We calculated the formation energy, mean nearest-neighbour distance and density of 7 crystals of four elements with rVV10, using the unnamed code. The values are collected below.

```
crystal     structure  formation energy (eV/atom)  mean nearest-neighbour distance (Å)  density (g/cm³)
LiAuB2C2        P-3m1                       -0.04                               1.8961             6.38
AlGaBN3         P-3m1                       -0.22                               1.7429             2.97
GeSnSb4Se8       C2/m                       -0.29                               2.8658             5.62
GaB5PN5          P3m1                       -0.39                               1.6509             3.02
SnPb3TeSe3         Pm                       -0.49                               3.0500             7.24
GaNiS2Br2        Pmm2                       -0.63                               2.4037             4.42
WMoSeS3            Pm                       -0.84                               2.4583             6.55
```

SnPb3TeSe3 has the largest mean nearest-neighbour distance, at 3.0500 Å. GaB5PN5 has the smallest, at 1.6509 Å. Crystals with a larger mean nearest-neighbour distance mostly have a higher density as well. The tendency does not hold for AlGaBN3 and GaB5PN5. With a mean nearest-neighbour distance of 1.7429 Å against 1.6509 Å, AlGaBN3 still has a density of 2.97 g/cm³, which is lower than the 3.02 g/cm³ of GaB5PN5.